For 13 point defects in crystals that contain nitrogen, we calculated the outward shift of the neighbours and maximum shift of a host atom with r2SCAN, using VASP, and gathered the results in the table.

```
crystal    crystal structure                                               defect  mean outward shift of neighbours (Å)  max. shift of a host atom (Å)
AlBSbN                  P3m1                         Al vacancy, cell of 35 atoms                                 0.420                          0.420
Ga5InN6                 P3m1           Ga vacancy (site 2 of 5), cell of 35 atoms                                 0.294                          0.326
B2PN                   P-4m2                    P-on-N antisite, cell of 32 atoms                                 0.250                          0.254
Al5InN6                   R3           Al vacancy (site 2 of 3), cell of 23 atoms                                 0.211                          0.219
AlIn2N3                 P3m1            N vacancy (site 4 of 6), cell of 35 atoms                                 0.200                          0.200
B4AsN3                  Pmm2            N vacancy (site 1 of 2), cell of 31 atoms                                 0.164                          0.281
BaSi6N8O                Imm2           Si vacancy (next to 4 N), cell of 31 atoms                                 0.151                          0.436
Y2ScAlN4                 R3m                         Al vacancy, cell of 31 atoms                                 0.138                          0.162
MgHf3N4                Pm-3m                         Mg vacancy, cell of 31 atoms                                 0.091                          0.091
YSc2In2N5                R3m            N vacancy (site 5 of 5), cell of 29 atoms                                 0.064                          0.146
Ti2AlN              P6_3/mmc                  Al-on-Ti antisite, cell of 32 atoms                                -0.040                          0.041
Si5GeN8                   Cc            N vacancy (site 4 of 8), cell of 27 atoms                                -0.070                          0.207
GaInN2                  P3m1  N vacancy (next to 1 Ga and 3 In), cell of 35 atoms                                -0.081                          0.164
```

Look down the table and a trend appears: crystals whose maximum shift of a host atom is larger usually have an outward shift of the neighbours that is larger. The trend does not hold for the Si vacancy in BaSi6N8O and the P-on-N antisite in B2PN. With 0.436 Å against 0.254 Å, the Si vacancy in BaSi6N8O is the one whose maximum shift of a host atom is larger, but its outward shift of the neighbours is smaller (0.151 Å against 0.250 Å). With 0.162 Å and 0.164 Å, the Al vacancy in Y2ScAlN4 and the N vacancy in GaInN2 are almost twins in maximum shift of a host atom. Their outward shift of the neighbours is another matter: 0.138 Å for the Al vacancy in Y2ScAlN4, -0.081 Å for the N vacancy in GaInN2.